Below are 9 crystals of space group P-6m2 that contain nitrogen with their lattice parameter a and minimum direct gap. The values come from r2SCAN+rVV10 calculations in VASP. The mean atomic mass needs no calculation beyond the formula itself.

<table>
<tr><th>crystal</th><th>a (Å)</th><th>minimum direct gap (eV)</th><th>mean atomic mass (u)</th></tr>
<tr><td>B3PN2</td><td>2.785</td><td>0.25</td><td>15.2</td></tr>
<tr><td>B3AsN2</td><td>2.887</td><td>0.27</td><td>22.6</td></tr>
<tr><td>CuAgSi4N6</td><td>2.932</td><td>0.62</td><td>30.6</td></tr>
<tr><td>AlBAsN</td><td>3.243</td><td>0.85</td><td>31.7</td></tr>
<tr><td>Ga2BrN</td><td>3.283</td><td>0.93</td><td>58.3</td></tr>
<tr><td>GaN</td><td>3.204</td><td>2.01</td><td>41.9</td></tr>
<tr><td>AlN</td><td>3.128</td><td>2.42</td><td>20.5</td></tr>
<tr><td>AlB3N4</td><td>2.698</td><td>3.00</td><td>14.4</td></tr>
<tr><td>BN</td><td>2.502</td><td>5.10</td><td>12.4</td></tr>
</table>

The lattice parameter a ranges from 2.502 Å for BN to 3.283 Å for Ga2BrN. Crystals with a higher mean atomic mass mostly have a larger lattice parameter a as well. Compare B3AsN2 with AlN: the mean atomic mass is 22.6 u and 20.5 u respectively, so B3AsN2 has the higher mean atomic mass, yet its lattice parameter a is smaller (2.887 Å against 3.128 Å). Crystals that contain boron (5 of them) have an average lattice parameter a of 2.823 Å, and the others one of 3.137 Å. Along BN 2.502 Å, AlN 3.128 Å, GaN 3.204 Å, where one element moves down its group, the lattice parameter a rises throughout.